The table lists work function, density of states near the Fermi level and surface energy for 8 films with (100) faces that contain indium, calculated with r2SCAN in VASP.

| crystal | crystal structure | film | work function (eV) | DOS within 0.2 eV of the Fermi level (states/eV per atom) | surface energy (J/m²) |
|---|---|---|---|---|---|
| InSnBi(100) | I4mm | 3.6 Å | 4.0 | 0.5 | 0.32 |
| In(100) | I4/mmm | 13.4 Å | 4.0 | 0.5 | 0.41 |
| In4CuAg(100) | I422 | 6.8 Å | 4.2 | 0.4 | 0.52 |
| La4InTe3(100) | I4/mmm | 6.4 Å | 3.2 | 0.5 | 0.53 |
| Hf2In5(100) | P4/mbm | 5.1 Å | 4.3 | 0.7 | 1.05 |
| Ti2In5(100) | P4/mbm | 14.9 Å | 3.9 | 0.8 | 1.21 |
| Lu2InPd2(100) | P4/mbm | 11.4 Å | 3.3 | 0.5 | 1.41 |
| Nb8In(100) | I4/mmm | 19.7 Å | 3.9 | 1.0 | 2.58 |

Of all entries, Nb8In(100) has the highest surface energy (2.58 J/m²) and InSnBi(100) the lowest surface energy (0.32 J/m²). Crystals with a higher density of states near the Fermi level mostly have a higher surface energy as well. The tendency does not hold for InSnBi(100) and In4CuAg(100). The density of states near the Fermi level of InSnBi(100) is higher, at 0.5 states/eV per atom against 0.4 states/eV per atom, but its surface energy is lower: 0.32 J/m² against 0.52 J/m². The same happens for Hf2In5(100) and Lu2InPd2(100). Although Hf2In5(100) has the higher density of states near the Fermi level of the two (0.7 states/eV per atom for Hf2In5(100), 0.5 states/eV per atom for Lu2InPd2(100)), its surface energy is lower, with 1.05 J/m² against 1.41 J/m² for Lu2InPd2(100).